The table below lists substitution energy and density of states near the Fermi level for 13 arsenic-doped crystals, all calculated at the r2SCAN level with VASP 6.6.1.

```
crystal	crystal structure	defect	substitution energy (eV)	DOS within 0.4 eV of the Fermi level (states/eV per atom)
CoNi3Si8	I4/mmm	As-doped, cell of 24 atoms	1.210	0.200
VSi2	P6_422	As-doped, cell of 27 atoms	0.631	0.441
Pt2Si3	P6_3/mmc	As-doped, cell of 40 atoms	0.551	0.282
CoNiSi2	Pmc2_1	As-doped, cell of 32 atoms	0.516	0.297
W4Si5Ge3	Amm2	As-doped, cell of 24 atoms	0.458	0.161
FeCo	CsCl type	As-doped, cell of 32 atoms	0.395	0.461
CaSi2	R-3m	As-doped, cell of 24 atoms	0.164	0.218
ZrPt3Si4	Pm	As-doped, cell of 32 atoms	0.152	0.433
Th3YP8	Pm	As-doped, cell of 24 atoms	0.017	0.367
Nb5Si3	P6_3/mcm	As-doped, cell of 32 atoms	-0.046	0.579
La2Sb	I4/mmm	As-doped, cell of 30 atoms	-0.176	1.077
CaPd2Si2	I4/mmm	As-doped, cell of 25 atoms	-0.198	0.472
HfBe2	P6/mmm	As-doped, cell of 36 atoms	-2.322	0.457
```

Ranked by density of states near the Fermi level, As-doped La2Sb stands at the top with 1.077 states/eV per atom and As-doped W4Si5Ge3 at the bottom with 0.161 states/eV per atom. In general, the substitution energy is lower where the density of states near the Fermi level is higher, with some exceptions. The trend does not hold for As-doped VSi2 and As-doped CaSi2. Although As-doped VSi2 has the higher density of states near the Fermi level (0.441 states/eV per atom against 0.218 states/eV per atom), its substitution energy is higher: 0.631 eV against 0.164 eV. In the comparison of As-doped FeCo with As-doped Th3YP8, we found a further exception. Here As-doped FeCo has the higher density of states near the Fermi level (0.461 states/eV per atom versus 0.367 states/eV per atom for As-doped Th3YP8), and still its substitution energy is higher (0.395 eV versus 0.017 eV). Averaged over the 9 crystals that contain silicon, the density of states near the Fermi level is 0.343 states/eV per atom, compared with 0.591 states/eV per atom for all others. With almost equal densities of states near the Fermi level, 0.461 states/eV per atom for As-doped FeCo and 0.457 states/eV per atom for As-doped HfBe2, the two still differ in substitution energy: 0.395 eV against -2.322 eV. Defect energies are given for neutral defects, with atoms exchanged with the pure elements.